The maximum atomic spin moment and gap between filled and empty levels of point defects in crystals that contain tellurium

Calculations with r2SCAN in VASP give the maximum atomic spin moment and gap between filled and empty levels of the 6 point defects in crystals that contain tellurium collected in the table. All structures had first been relaxed with PBEsol, and the calculations were then done on them.

| crystal | crystal structure | defect | max. spin moment of an atom (μB) | gap between filled and empty levels (eV) |
|---|---|---|---|---|
| WMoTe2S2 | – | 25% V, sheet | 0.70 | 0.00 |
| SrBiTe2F | – | Bi-on-Sr antisite, sheet, cell of 20 atoms | 0.37 | 0.00 |
| TiRuTe | half-Heusler | Ti vacancy, cell of 23 atoms | 0.34 | 0.00 |
| Cd2TeSe | R3m | Bi-doped, cell of 28 atoms | 0.38 | 0.07 |
| CaY2Te2Se2 | P2/m | Bi-doped, cell of 28 atoms | 0.32 | 0.45 |
| Mg4Te3Se | P-4m2 | P-doped, cell of 32 atoms | 0.31 | 0.65 |

The 3 crystals that contain selenium have a mean gap between filled and empty levels of 0.39 eV, the others one of 0.00 eV. By and large, the gap between filled and empty levels falls as the maximum atomic spin moment rises in this table, so that a larger maximum atomic spin moment usually means a smaller gap between filled and empty levels. Compare Bi-doped Cd2TeSe with the Ti vacancy in TiRuTe. The maximum atomic spin moment of Bi-doped Cd2TeSe is 0.38 μB, that of the Ti vacancy in TiRuTe 0.34 μB, and yet the gap between filled and empty levels of Bi-doped Cd2TeSe (0.07 eV) is larger than that of the Ti vacancy in TiRuTe (0.00 eV).